Mean nearest-neighbour distance, longitudinal speed of sound and estimated Vickers hardness for crystals that contain phosphorus

I computed mean nearest-neighbour distance, longitudinal speed of sound and estimated Vickers hardness for 16 crystals that contain phosphorus with PET-OMat-S, using UPET 0.3.1. The results are in the table.

```
crystal,structure,mean nearest-neighbour distance (Å),longitudinal speed of sound (km/s),estimated Vickers hardness (GPa)
In6Sb5P,Pmm2,2.778,3.5,3
GaBSbP,I2_12_12_1,2.201,5.6,8
GaIn2As2P,P3m1,2.528,4.3,4
AlInP2,P-4m2,2.442,5.8,6
AlGa2P2N,Imm2,2.183,6.7,9
GaIn2AsP2,Cm,2.499,4.6,5
Ga2In2As3P,Pmm2,2.521,4.4,5
Al5InP6,P3m1,2.399,6.9,6
In3SbP2,Imm2,2.627,4.1,4
AlIn3P4,P-43m,2.469,5.2,5
GaB2PN2,I-4m2,1.785,9.6,23
Ga5Sb4P,R3m,2.593,4.1,4
Al4SbAsP2,Amm2,2.447,6.0,6
Ga6Sb3As2P,Pm,2.510,4.3,5
GaAlP2,P-4m2,2.383,6.7,7
AlGaIn2As3P,Pmm2,2.503,4.6,5
```

Where the estimated Vickers hardness is higher, the mean nearest-neighbour distance is mostly smaller. The mean nearest-neighbour distance ranges from 1.785 Å for GaB2PN2 to 2.778 Å for In6Sb5P.